For 19 crystals that contain tin we computed the volume per atom, formation energy and density of states near the Fermi level at the PBEsol level in VASP. The results are given in the following table. The mean atomic mass needs no calculation of this kind, since the formula fixes it.

| crystal | structure | mean atomic mass (u) | volume per atom (Å³) | formation energy (eV/atom) | DOS within 0.2 eV of the Fermi level (states/eV per atom) |
|---|---|---|---|---|---|
| Sr2CrSnO6 | Fm-3m | 44.2 | 12.16 | −2.37 | 0.43 |
| SrCaRuSnO6 | P4mm | 44.3 | 12.60 | −2.02 | 0.39 |
| Ti2SnN2O | I4mm | 43.1 | 12.67 | −1.35 | 0.34 |
| Ni2CuSn | R3m | 74.9 | 12.86 | −0.14 | 0.49 |
| V2SnC | P6_3/mmc | 58.2 | 13.16 | −0.44 | 0.74 |
| Fe3Sn | P6_3/mmc | 71.6 | 13.19 | 0.01 | 0.66 |
| Cu2HgSnO4 | I-42m | 63.8 | 13.70 | −0.68 | 0.52 |
| ZrNbSn2O6 | Pmm2 | 51.8 | 13.87 | −2.26 | 0.21 |
| CuAg2Sn | Pmmn | 99.5 | 16.79 | 0.01 | 0.28 |
| Ag2PdSn | Pmmn | 110.2 | 17.16 | −0.22 | 0.36 |
| Ni3AuSn4 | P2/m | 106.0 | 18.03 | −0.28 | 0.50 |
| CoAu2Sn | P-6m2 | 142.9 | 19.20 | 0.32 | 1.29 |
| CaCoNiSn2 | I-4m2 | 79.0 | 19.71 | −0.30 | 0.68 |
| GeSnAs2 | I-42d | 85.3 | 23.96 | 0.14 | 0.30 |
| In2CuAuSn4 | P-3m1 | 120.6 | 24.40 | −0.05 | 0.36 |
| CdSnP2 | R3m | 73.3 | 25.32 | −0.01 | 0.14 |
| NaSn3 | Cu3Au type | 94.8 | 25.59 | −0.15 | 0.43 |
| In3Sn | Pmmn | 115.8 | 25.86 | 0.01 | 0.51 |
| Ge5Sn4Pb | R3m | 104.5 | 29.27 | 0.11 | 0.14 |

The volume per atom and the density of states near the Fermi level appear unrelated in this table, at least in any clear way. The mean density of states near the Fermi level is 0.72 states/eV per atom for the group of 3 crystals that contain gold, against 0.41 states/eV per atom outside that group.